Here we collect density of states near the Fermi level and substitution energy of 9 point defects in crystals that contain zirconium, each value calculated with PBE using GPAW.

```
crystal     crystal structure                      defect  DOS within 0.4 eV of the Fermi level (states/eV per atom)  substitution energy (eV)
SrZrGa4Pd4               P4mm  Pt-doped, cell of 30 atoms                                                      0.593                    -0.392
Zr6CN3                     R3   F-doped, cell of 30 atoms                                                      0.528                    -0.363
ZrHf2C3                 P-3m1  Ta-doped, cell of 24 atoms                                                      0.166                     0.201
ZrP2                     Pnma  Hf-doped, cell of 24 atoms                                                      0.169                     0.227
Zr2CN                   P-3m1   P-doped, cell of 36 atoms                                                      0.266                     0.433
ZrHfC2                   R-3m  Ti-doped, cell of 28 atoms                                                      0.158                     0.606
ZrRuP                   P-62m  Cu-doped, cell of 27 atoms                                                      0.513                     0.832
ZrAl3                  I4/mmm  Cd-doped, cell of 36 atoms                                                      0.398                     0.975
ZrFePdSi2               I-4m2  Na-doped, cell of 25 atoms                                                      0.605                     2.244
```

We find no clear link between the substitution energy and the density of states near the Fermi level for these crystals. Defect energies refer to neutral defects, with atoms exchanged with the pure elements.